**Results for crystals of space group P4/mmm: band gaps**

For 14 crystals of space group P4/mmm, the table gives the band gaps as calculated with HSE06@PBE in GPAW 26.7.0. Relaxation of the crystal structures had been done with PBEsol before the present calculations. Unlike the other columns, the mean atomic mass is taken from the formula, not from the calculations.

```
crystal,mean atomic mass (u),band gap (eV)
BaSrF4,50.16,8.63
Rb2MgZnF6,37.46,7.11
BaSrHf2O6,67.79,5.46
Sr2ZrHfO6,54.09,5.37
Cs2IBr,118.16,4.96
LuYAl2O6,41.38,4.78
SnPbF4,66.98,4.34
Al7InN8,25.98,3.59
K3Ta2NbO9,47.74,3.49
LaTa2AgO7,65.52,3.33
RbKHg2F6,63.97,2.39
RbTlPb2I6,146.56,1.84
YAl7N8,24.36,1.68
NaInICl,75.04,1.25
```

The band gap ranges from 1.25 eV for NaInICl to 8.63 eV for BaSrF4. Between mean atomic mass and band gap, the values in the table reveal no clear connection. Among the crystals, 3 contain strontium. Their band gaps average 6.49 eV, those of the others 3.52 eV.